## Table: gap between filled and empty levels, maximum shift of a host atom and defect formation energy for point defects in crystals that contain oxygen

The table lists gap between filled and empty levels, maximum shift of a host atom and defect formation energy for 6 point defects in crystals that contain oxygen, calculated with HSE06 in the unnamed plane-wave code.

```
crystal	crystal structure	defect	gap between filled and empty levels (eV)	max. shift of a host atom (Å)	defect formation energy (eV)
Y3Sc2Al3O12	Ia-3d	Sc-on-Al antisite, cell of 80 atoms	6.28	0.19	-0.5
BaSc2Se4O12	P-1	O interstitial, cell of 39 atoms	5.50	0.43	0.1
InAgSe2O8	C2/m	O vacancy (site 1 of 3), cell of 35 atoms	3.15	0.62	1.0
ScZn3GaO6	R3m	O vacancy (site 1 of 6), cell of 32 atoms	2.95	0.12	4.4
PbTiO3	P2_1/m	O vacancy (2-fold site), cell of 29 atoms	1.95	0.33	4.5
Sr3GeO5	P-43m	Sr vacancy, cell of 35 atoms	1.80	0.42	7.3
```

The gap between filled and empty levels is largest for the Sc-on-Al antisite in Y3Sc2Al3O12, at 6.28 eV, and smallest for the Sr vacancy in Sr3GeO5, at 1.80 eV. Sorting by gap between filled and empty levels gives exactly the reverse of the order by defect formation energy. The mean gap between filled and empty levels is 4.91 eV for the 3 crystals that contain scandium and 2.30 eV for all others.

The defects are neutral. Their energies refer to atoms exchanged with the pure elements.